**Crystals that contain platinum: volumes per atom**

For 11 crystals that contain platinum I have computed the volumes per atom with PET-OMAD-S, using UPET 0.3.1. The results are collected in the table below. Note that only the mean atomic mass is not calculated here: it is determined by the formula.

```
crystal,volume per atom (Å³),mean atomic mass (u)
Pt2SnPb7 (Cm),26.448,196
PtMo (P4/mmm),14.852,146
Pd3PtSi2Ge2 (Pm),15.282,89
VPt2 (Immm),14.151,147
CuPt3 (Cmmm),14.192,162
Mg2TlHgPt2Si2 (P3m1),19.657,112
Sr2Cd5Pt5 (Amm2),20.529,143
NaAlPt3 (P6/mmm),16.805,127
Ga2Pt (antifluorite),17.284,112
AuPt (Pm),15.904,196
LiPt2 (cubic Laves),16.500,132
```

The largest volume per atom in the table belongs to Pt2SnPb7 and the smallest to VPt2. The volume per atom gives little indication of the mean atomic mass here. The two do not appear to be related in any clear way.